## Young's modulus, bulk modulus and formation energy of crystals that contain aluminium

This covers 8 crystals that contain aluminium. For each one the table gives Young's modulus, bulk modulus and formation energy, calculated with PET-MAD-S 1.6 in UPET 0.3.1.

```
crystal             Young's modulus (GPa)  bulk modulus (GPa)  formation energy (eV/atom)
Al3GaInSb5 (Imm2)                      64                  49                     -0.2445
Al6InSb5As2 (Imm2)                     73                  54                     -0.3189
Mg6AlB3S12 (Pm)                        73                  58                     -1.2222
Al10Sb5As4P (P1)                       85                  59                     -0.4143
AlGa6InAs8 (I-42m)                     95                  62                     -0.4489
Nb6AlGa (P-4m2)                       139                 132                     -0.2384
AlW7 (P2/m)                           308                 226                      0.0135
Sc2AlGaN4 (Imm2)                      376                 208                     -1.4346
```

I looked for a relation between formation energy and bulk modulus. In this table there isn't a clear one. The highest formation energy in the table belongs to AlW7 (0.0135 eV/atom). The lowest belongs to Sc2AlGaN4 (-1.4346 eV/atom).